This table covers 7 films with (110) faces. For each crystal it gives the ionisation energy, band gap and electron affinity. The values come from calculations with revPBE in SIESTA 5.4.2. The structures used here come from an earlier relaxation with PBEsol.

```
crystal        crystal structure    film  ionisation energy (eV)  band gap (eV)  electron affinity (eV)
HfSiO4(110)             I4_1/amd  11.6 Å                     7.6          4.706                     2.9
Lu2Si2O7(110)               C2/m   5.3 Å                     6.1          3.792                     2.3
CdGeP2(110)                I-42d   4.0 Å                     5.4          1.294                     4.1
GaP(110)             zinc blende   5.8 Å                     5.2          0.407                     4.8
InAs(110)            zinc blende   8.6 Å                     4.8          1.083                     3.7
InSb(110)            zinc blende  13.8 Å                     4.3          0.705                     3.6
ScN(110)               rock salt   9.5 Å                     2.8          0.409                     2.4
```

No crystal in the table has a band gap above that of HfSiO4(110), which is 4.706 eV. No crystal has one below that of GaP(110), which is 0.407 eV. The band gap and the ionisation energy tend to rise together. There may be exceptions. Compare InSb(110) with GaP(110). InSb(110) has a band gap of 0.705 eV, GaP(110) one of 0.407 eV. Still, InSb(110) has a lower ionisation energy, with 4.3 eV against 5.2 eV.